**Table of density and band gap for crystals of space group P6_222**

Here the calculated density and band gap are shown for 10 crystals of space group P6_222. The values come from LDA calculations carried out in SIESTA 5.4.2.

```
crystal  density (g/cm³)  band gap (eV)
GeO2                 3.6          2.977
CaSeO4               3.2          2.938
SnO2                 3.8          1.774
MoPb2               13.2          0.000
MoC2                 7.8          0.000
CO2                  3.1          6.177
ZnSe                 6.2          0.909
CaSO4                2.7          6.089
MoSn2                9.7          0.156
NbSi2                5.8          0.000
```

- The density ranges from 2.7 g/cm³ for CaSO4 to 13.2 g/cm³ for MoPb2.
- As a general tendency, the band gap and the density move in opposite directions: crystals whose band gap is larger usually have a lower density.
- One exception is MoSn2 compared with NbSi2: its band gap is larger, 0.156 eV against 0.000 eV, but its density of 9.7 g/cm³ is higher than the 5.8 g/cm³ of NbSi2.
- Taken together, the 3 crystals in the table that contain molybdenum have a mean density of 10.2 g/cm³. For the other crystals, the mean is 4.1 g/cm³.